The table below lists the density and Poisson's ratio of 11 crystals with the rock-salt structure that contain selenium, calculated with MACE-MPA-0 in MACE 0.3.16.

| crystal | density (g/cm³) | Poisson's ratio |
|---|---|---|
| LaSe | 6.373 | 0.2919 |
| CdSe | 6.714 | 0.3000 |
| NdSe | 6.939 | 0.3251 |
| EuSe | 6.684 | 0.2275 |
| GeSe | 5.547 | 0.2735 |
| AlSe | 4.335 | 0.2902 |
| PbSe | 7.863 | 0.2841 |
| SnSe | 5.942 | 0.3165 |
| InSe | 6.077 | 0.2970 |
| ScSe | 5.059 | 0.2748 |
| AsSe | 5.814 | 0.3567 |

AsSe has the highest Poisson's ratio in the table, 0.3567, and EuSe the lowest, 0.2275. For these crystals, knowing the density tells you little about the Poisson's ratio. Replacing one element by the one below it in the same group does not move the Poisson's ratio in a single direction: GeSe 0.2735, SnSe 0.3165, PbSe 0.2841. CdSe and EuSe have nearly the same density (6.714 g/cm³ and 6.684 g/cm³), but clearly different Poisson's ratio: 0.3000 against 0.2275.